Results for crystals of two elements: density, formation energy, mean nearest-neighbour distance and density of states near the Fermi level

The following table holds 18 crystals of two elements together with their density, formation energy, mean nearest-neighbour distance and density of states near the Fermi level, all calculated by me with PBEsol in VASP 6.6.1.

| crystal | density (g/cm³) | formation energy (eV/atom) | mean nearest-neighbour distance (Å) | DOS within 0.2 eV of the Fermi level (states/eV per atom) |
|---|---|---|---|---|
| ScSi (Cmcm) | 3.4 | -0.91 | 2.58 | 0.520 |
| NiSi2 (I4/mmm) | 5.1 | -0.08 | 2.31 | 0.540 |
| BaN2 (I4/mmm) | 5.2 | -0.68 | 1.71 | 0.555 |
| Mg3Au (P-6m2) | 5.5 | -0.20 | 2.86 | 0.348 |
| Mn3P4 (Immm) | 5.5 | -0.03 | 2.36 | 0.586 |
| CoP (Pnma) | 6.8 | -0.72 | 2.18 | 0.511 |
| La3Au (P6_3/mmc) | 9.0 | -0.28 | 3.19 | 1.246 |
| Hg3P2 (Pn-3m) | 9.1 | 0.42 | 2.70 | 0.384 |
| FeCo4 (I4/mmm) | 9.2 | 0.03 | 2.43 | 0.966 |
| AgMo4 (I4/mmm) | 10.4 | 0.33 | 2.67 | 0.922 |
| LaBi3 (Cu3Au type) | 10.6 | -0.62 | 3.49 | 0.561 |
| ZnPb3 (P6_3/mmc) | 10.7 | 0.14 | 3.29 | 0.494 |
| InPd5 (P-62m) | 11.7 | -0.31 | 2.76 | 0.817 |
| HfH2 (fluorite) | 11.8 | -0.58 | 2.02 | 0.401 |
| CoRu7 (Amm2) | 12.3 | 0.04 | 2.58 | 0.948 |
| IrRu3 (Cu3Au type) | 15.2 | 0.02 | 2.67 | 0.914 |
| AgRe2 (Fmmm) | 17.2 | 0.47 | 2.61 | 0.617 |
| LiAu8 (I4/mmm) | 17.7 | -0.16 | 2.81 | 0.275 |

Knowing the density of states near the Fermi level of a crystal in this table tells me little about its formation energy. Among these crystals, the density of states near the Fermi level of La3Au is highest, at 1.246 states/eV per atom, while that of LiAu8 is lowest, at 0.275 states/eV per atom.